Films that contain hafnium: ionisation energy and minimum direct gap

The table lists the ionisation energy and minimum direct gap of 10 films that contain hafnium, calculated with r2SCAN in VASP. Prior to these calculations, all structures were relaxed using PBEsol.

| crystal | crystal structure | film | ionisation energy (eV) | minimum direct gap (eV) |
|---|---|---|---|---|
| Hf2SO3(001) | – | 10 Å, S at the surface | 7.2 | 3.1 |
| Hf2SeO3(001) | – | 10 Å, Se at the surface | 6.5 | 2.6 |
| HfTiO4(001) | P2/c | 10.1 Å | 6.3 | 2.6 |
| HfO2(100) | – | 7 Å, O at the surface | 6.1 | 4.3 |
| MgHfTiO5(001) | C2/m | 10.1 Å | 5.9 | 2.4 |
| Hf2WO6(010) | – | 8 Å, W at the surface | 5.8 | 2.0 |
| HfTeO(11-20) | P3m1 | 8.8 Å | 5.8 | 1.5 |
| Zr3Hf2O10(001) | – | 8 Å, Hf at the surface | 5.6 | 3.8 |
| SrHfO3(100) | I4/mcm | 5.7 Å | 5.5 | 4.4 |
| Hf2Sn3O10(001) | – | 8 Å, Hf at the surface | 5.4 | 2.3 |

Among the crystals listed, SrHfO3(100) has the largest minimum direct gap (4.4 eV) and HfTeO(11-20) the smallest (1.5 eV). The ionisation energy and the minimum direct gap of these crystals do not appear to be related in any systematic way.